For 6 point defects in crystals that contain germanium I calculated the outward shift of the neighbours and maximum gap near the Fermi level with GFN1-xTB, running the calculations in tblite 0.8.0. The table lists the results.

```
crystal  crystal structure                                                                        defect  mean outward shift of neighbours (Å)  max. gap near the Fermi level (eV)
SiGe3                P-4m2                                           Ge-on-Si antisite, cell of 32 atoms                                  0.03                                 0.2
Si2GeN4               Imma                                    Si vacancy (4-fold site), cell of 27 atoms                                  0.36                                 1.9
Si5GeN8                 Pm                             Ge-on-Si antisite (site 2 of 5), cell of 28 atoms                                  0.11                                 4.0
SiGe           zinc blende                                                  Si vacancy, cell of 31 atoms                                 -0.10                                 0.3
Si7Ge3                  Cm                             Ge-on-Si antisite (site 4 of 7), cell of 30 atoms                                  0.05                                 0.4
Si3Ge                 Cmcm  Si-on-Ge antisite, +2.4% biaxial strain in the (010) plane, cell of 32 atoms                                 -0.05                                 0.2
```

I see a tendency for crystals with a larger outward shift of the neighbours to have a larger maximum gap near the Fermi level too, with some exceptions. The Ge-on-Si antisite in SiGe3 has a larger outward shift of the neighbours than the Si vacancy in SiGe (0.03 Å against -0.10 Å), yet its maximum gap near the Fermi level is smaller (0.2 eV against 0.3 eV). Of all the crystals here, the Si vacancy in Si2GeN4 has the largest outward shift of the neighbours (0.36 Å) and the Si vacancy in SiGe the smallest outward shift of the neighbours (-0.10 Å).